# Gap between filled and empty levels and maximum atomic spin moment of point defects in crystals that contain oxygen

For 13 point defects in crystals that contain oxygen I calculated the gap between filled and empty levels and maximum atomic spin moment with PBEsol+U in VASP. The results are in the table that follows. Before these calculations, all structures had been relaxed with PBE.

| crystal | crystal structure | defect | gap between filled and empty levels (eV) | max. spin moment of an atom (μB) |
|---|---|---|---|---|
| TiV2MoO10 | P4mm | 10% Cl | 1.07 | 0.829 |
| SrHfO3 | I4/mcm | V-doped, cell of 40 atoms | 0.00 | 1.075 |
| Mn3O4 | I4_1/amd | Cd-doped, cell of 28 atoms | 0.76 | 4.569 |
| HfTi3O8 | Cmmm | V-doped, cell of 24 atoms | 1.29 | 0.989 |
| Zn5CdO6 | P3m1 | Cu-doped, cell of 36 atoms | 0.38 | 0.811 |
| MgZnO2 | Cmmm | Mg vacancy, cell of 31 atoms | 0.00 | 0.339 |
| CaCu2O2 | I4_1/amd | 12.5% N | 0.00 | 0.165 |
| FeH4Cl2O2 | C2/m | Fe vacancy, cell of 35 atoms | 0.65 | 4.268 |
| VS2O8 | R3 | Li interstitial, cell of 34 atoms | 0.00 | 1.683 |
| PbTiO3 | I4/m | 25% V | 1.93 | 1.029 |
| BiFeO3 | R3c | Sn-doped, cell of 30 atoms | 0.29 | 4.186 |
| FeBO3 | R-3c | Zn-doped, cell of 40 atoms | 0.00 | 4.268 |
| NbFeO4 | Cmmm | F-doped, cell of 36 atoms | 0.00 | 4.290 |

Of all entries, Cd-doped Mn3O4 shows the largest maximum atomic spin moment (4.569 μB), while CaCu2O2 with 12.5% N shows the smallest maximum atomic spin moment (0.165 μB). There is no consistent pattern linking maximum atomic spin moment to gap between filled and empty levels among these entries. I split the table into the 4 crystals that contain iron and the remainder. The mean maximum atomic spin moment is 4.253 μB in the first group and 1.277 μB in the second.